For 12 crystals of space group I4mm, we collect here the mean nearest-neighbour distance, formation energy and density as obtained from r2SCAN calculations carried out in VASP 6.6.1. The mean atomic mass simply reflects the formula of each crystal and is not a calculated result.

```
crystal	mean atomic mass (u)	mean nearest-neighbour distance (Å)	formation energy (eV/atom)	density (g/cm³)
SrVInO4	45.3	2.085	-2.34	5.726
Al3Cu2Ag2	60.5	2.588	-0.09	6.911
CdPb2Te2Se	143.5	3.011	-0.50	7.709
HgPb2Te2Se	158.2	3.041	-0.36	8.345
Ca4SbAs	59.5	3.083	-1.08	3.335
K2WBr5Cl	77.4	2.732	-1.31	4.247
Sr4BiSb4P3	95.0	2.737	-0.72	5.077
LaMgInO4	48.9	2.012	-2.61	6.426
Ni6SbSe2	70.2	2.397	-0.19	8.381
ZnPb2Te2Se	135.7	2.821	-0.41	7.591
CeZnCuO4	47.6	2.034	-2.06	6.579
Ba2Pd4BiAs3	113.4	2.752	-0.77	7.911
```

At one end of the range stands Ca4SbAs, with a mean nearest-neighbour distance of 3.083 Å, and at the other LaMgInO4, with 2.012 Å. In most cases, a crystal with a higher mean atomic mass than another also has a larger mean nearest-neighbour distance. Not every pair follows this pattern. Although Sr4BiSb4P3 has a higher mean atomic mass than Ca4SbAs, 95.0 u versus 59.5 u, its mean nearest-neighbour distance of 2.737 Å is smaller than that of Ca4SbAs, which is 3.083 Å. When one element is replaced by the next down its group of the periodic table, the mean nearest-neighbour distance rises at each step: ZnPb2Te2Se 2.821 Å, CdPb2Te2Se 3.011 Å, HgPb2Te2Se 3.041 Å.